### Maximum shift of a host atom, gap between filled and empty levels, maximum atomic spin moment and defect formation energy of fluorine vacancies from calculation

We calculated the maximum shift of a host atom, gap between filled and empty levels, maximum atomic spin moment and defect formation energy of 8 fluorine vacancies with PBE, using VASP, and collect the results in the table below.

| crystal | crystal structure | defect | max. shift of a host atom (Å) | gap between filled and empty levels (eV) | max. spin moment of an atom (μB) | defect formation energy (eV) |
|---|---|---|---|---|---|---|
| VF2 | P4_2/mnm | F vacancy, cell of 23 atoms | 0.1 | 0.0 | 2.81 | 5.64 |
| Na3ZrF8 | Cmcm | F vacancy (next to 1 Na and 1 Zr), cell of 23 atoms | 0.8 | 0.1 | 0.39 | 1.06 |
| MnF2 | P4_2/mnm | F vacancy, cell of 23 atoms | 0.1 | 0.2 | 4.58 | 1.82 |
| PbClF | P4/nmm | F vacancy, cell of 23 atoms | 0.2 | 0.3 | 0.10 | 4.83 |
| CaF2 | fluorite | F vacancy, cell of 23 atoms | 0.0 | 0.6 | 0.04 | 6.57 |
| Ca3PbF8 | Pm-3m | F vacancy, cell of 23 atoms | 0.3 | 0.7 | 0.24 | 5.71 |
| KH3F4 | R-3c | F vacancy (next to 3 H), cell of 31 atoms | 0.3 | 0.9 | 0.07 | 6.20 |
| AlF3 | R-3c | F vacancy, cell of 31 atoms | 0.1 | 1.2 | 0.08 | 2.02 |

The maximum atomic spin moment ranges from 0.04 μB for the F vacancy in CaF2 to 4.58 μB for the F vacancy in MnF2. In general, the gap between filled and empty levels decreases as the maximum atomic spin moment increases, so that a larger maximum atomic spin moment mostly goes with a smaller gap between filled and empty levels. Comparing the F vacancy in AlF3 and the F vacancy in CaF2 shows a deviation from this behaviour, since the F vacancy in AlF3 combines a larger maximum atomic spin moment (0.08 μB against 0.04 μB) with a gap between filled and empty levels that is larger (1.2 eV against 0.6 eV).

The defects were treated as neutral, and their energies are referenced to atoms exchanged with the pure elements.